For 12 crystals that contain silver we have calculated the mean nearest-neighbour distance and density with MACE-MPA-0+D3(BJ), using MACE 0.3.16, and the results are collected in the following table. One column stands apart: the mean atomic mass is fixed by the formula and is not a result of the calculations.

| crystal | structure | mean nearest-neighbour distance (Å) | mean atomic mass (u) | density (g/cm³) |
|---|---|---|---|---|
| InAgP2O6 | C2 | 1.73 | 38 | 4.56 |
| Cu7AgO4 | P2/m | 1.87 | 51 | 6.46 |
| Rb2Ag2SiGeO6 | C2 | 1.96 | 49 | 4.98 |
| ScAgO2 | R-3m | 2.11 | 46 | 5.51 |
| NaAgO | I4/mmm | 2.16 | 49 | 4.68 |
| NaSc2AgO4 | C2/m | 2.20 | 36 | 4.83 |
| AlAgS2 | I-42d | 2.33 | 50 | 3.96 |
| CdAg2GeS4 | Pmn2_1 | 2.34 | 66 | 4.82 |
| Cs2InAgF6 | Fm-3m | 2.38 | 60 | 5.18 |
| In2CuAgS4 | P-4m2 | 2.42 | 66 | 4.85 |
| GaAgSe2 | I-42d | 2.48 | 84 | 5.65 |
| In2CuAgSe4 | I-4 | 2.49 | 90 | 5.71 |

The largest mean nearest-neighbour distance in the table belongs to In2CuAgSe4 (2.49 Å), the smallest to InAgP2O6 (1.73 Å). On the whole, the mean nearest-neighbour distance is larger where the mean atomic mass is higher. This is a tendency, not a strict law. Exceptions exist, and Cu7AgO4 and NaSc2AgO4 provide one. Although Cu7AgO4 has the higher mean atomic mass of the two, 51 u against 36 u, its mean nearest-neighbour distance of 1.87 Å is smaller than that of NaSc2AgO4, 2.20 Å.